# Surface energy and mean nearest-neighbour distance across films with (001) faces

This page collects the calculated surface energy and mean nearest-neighbour distance of 13 films with (001) faces, obtained with PBEsol in GPAW 26.7.0.

```
crystal	crystal structure	film	surface energy (J/m²)	mean nearest-neighbour distance (Å)
RbF(001)	rock salt	16.8 Å	0.159	2.779
MgZn2(001)	C2/c	9.6 Å	0.573	2.722
ZrGe(001)	rock salt	21.6 Å	1.069	2.680
LuAgSe2(001)	P2_12_12_1	13.4 Å	0.527	2.621
Na3AlP2(001)	Ibam	9.0 Å	0.561	2.583
Ta2NbSi3Ge3(001)	C2	13.3 Å	2.293	2.561
KVSe2(001)	C2/c	5.2 Å	0.770	2.531
PtGe(001)	Pnma	12.2 Å	1.393	2.483
FeGe(001)	P2_13	4.6 Å	1.446	2.402
Ir2SbAsS2(001)	P2_1	5.9 Å	1.300	2.346
HfN(001)	rock salt	11.2 Å	1.717	2.216
Y2HfO5(001)	Cmcm	10.8 Å	1.383	2.087
ZrHfO4(001)	P2_1/c	10.7 Å	1.469	2.008
```

In most cases, a crystal with a higher surface energy has a smaller mean nearest-neighbour distance. Ta2NbSi3Ge3(001) goes against this: its surface energy is higher than that of Y2HfO5(001) (2.293 J/m² against 1.383 J/m²), yet its mean nearest-neighbour distance is larger (2.561 Å against 2.087 Å). Ta2NbSi3Ge3(001) has the highest surface energy in the table, 2.293 J/m², and RbF(001) the lowest surface energy, 0.159 J/m². Crystals that contain germanium (4 in the table) average 1.550 J/m² in surface energy, the rest 0.940 J/m².